**Calculated values of maximum atomic spin moment and maximum gap near the Fermi level for point defects in crystals that contain magnesium**

We calculated the maximum atomic spin moment and maximum gap near the Fermi level of 7 point defects in crystals that contain magnesium with LDA as implemented in SIESTA 5.4.2, and the values are collected in the table. Structural relaxation had been carried out beforehand with PBE+D3(BJ), and those structures were used without change.

| crystal | crystal structure | defect | max. spin moment of an atom (μB) | max. gap near the Fermi level (eV) |
|---|---|---|---|---|
| Mg3Cl5F | P3m1 | Cl interstitial, cell of 37 atoms | 0.49 | 3.5 |
| CaMgCl4 | C2/m | Se-doped, cell of 36 atoms | 0.70 | 3.4 |
| MgI2 | CdI2 type | Mg vacancy, cell of 26 atoms | 0.00 | 3.5 |
| MgPbI4 | P-3m1 | I vacancy (next to 3 Pb), cell of 23 atoms | 0.23 | 1.4 |
| MgAl2SiO6 | P-3m1 | Mg vacancy, cell of 39 atoms | 0.31 | 0.9 |
| MgPbO2 | P4mm | O vacancy, cell of 31 atoms | 0.01 | 1.0 |
| MgCl2 | R-3m | Mg vacancy, +2% biaxial strain in the (0001) plane, cell of 35 atoms | 0.28 | 5.1 |

The maximum gap near the Fermi level and the maximum atomic spin moment did not show any consistent trend with respect to each other in this set. Among these crystals, the maximum gap near the Fermi level reached its maximum of 5.1 eV for the Mg vacancy in MgCl2 and its minimum of 0.9 eV for the Mg vacancy in MgAl2SiO6. Grouping the crystals showed that the 3 that contain chlorine had an average maximum gap near the Fermi level of 4.0 eV, while the remaining ones had an average of 1.7 eV.